The rows hold 7 crystals of space group Amm2. Their band gaps are calculated values, obtained with HSE06 in VASP. The structures were relaxed beforehand with r2SCAN. Mean atomic mass comes from the formula alone, not from the calculations.

\begin{tabular}{lrr}
\hline
crystal & mean atomic mass (u) & band gap (eV) \\
\hline
Al2In2SbP3 & 62.3 & 1.28 \\
K6SbPTe8 & 88.0 & 1.05 \\
MgZrTiO5 & 30.4 & 4.74 \\
CdHg3SeS3 & 111.2 & 0.57 \\
Al2In4B2Sb3As5 & 79.7 & 0.48 \\
Al2In2As3P & 67.4 & 1.66 \\
ZrHfTi2O8 & 41.1 & 3.86 \\
\hline
\end{tabular}

At the top for band gap stands MgZrTiO5, with 4.74 eV. At the bottom stands Al2In4B2Sb3As5, with 0.48 eV. Where the mean atomic mass is higher, the band gap is mostly smaller. Exceptions exist. Take K6SbPTe8: its mean atomic mass, 88.0 u, is higher than that of Al2In4B2Sb3As5, 79.7 u. Yet its band gap, 1.05 eV, is larger than that of Al2In4B2Sb3As5, 0.48 eV.